A table of Poisson's ratio, Fermi velocity and Young's modulus for crystals that contain aluminium

The table below lists the Poisson's ratio, Fermi velocity and Young's modulus of 7 crystals that contain aluminium. All values were calculated with PBE in the unnamed plane-wave code.

| crystal | structure | Poisson's ratio | mean Fermi velocity (×10⁵ m/s) | Young's modulus (GPa) |
|---|---|---|---|---|
| AlSn | WC type | 0.338 | 12.1 | 46.42 |
| AlRh | R-3m | 0.326 | 5.0 | 177.48 |
| TiAlCu2 | P4/mmm | 0.325 | 3.3 | 131.81 |
| HfAlWC | R3m | 0.314 | 3.9 | 185.56 |
| TaAlCu2 | P4mm | 0.310 | 5.7 | 170.41 |
| Al2Co | I4/mmm | 0.306 | 3.2 | 165.71 |
| MnAlNiSi | F-43m | 0.301 | 2.6 | 226.94 |

In this table, a higher Fermi velocity mostly comes with a higher Poisson's ratio. We should read this as a tendency, since not every pair of crystals follows it. TaAlCu2 does not follow this pattern. Its Fermi velocity of 5.7 ×10⁵ m/s is higher than the 3.3 ×10⁵ m/s of TiAlCu2, yet its Poisson's ratio, 0.310, is lower than that of TiAlCu2 (0.325). Of all the crystals in the table, AlSn has the highest Fermi velocity, at 12.1 ×10⁵ m/s, and MnAlNiSi has the lowest Fermi velocity, at 2.6 ×10⁵ m/s.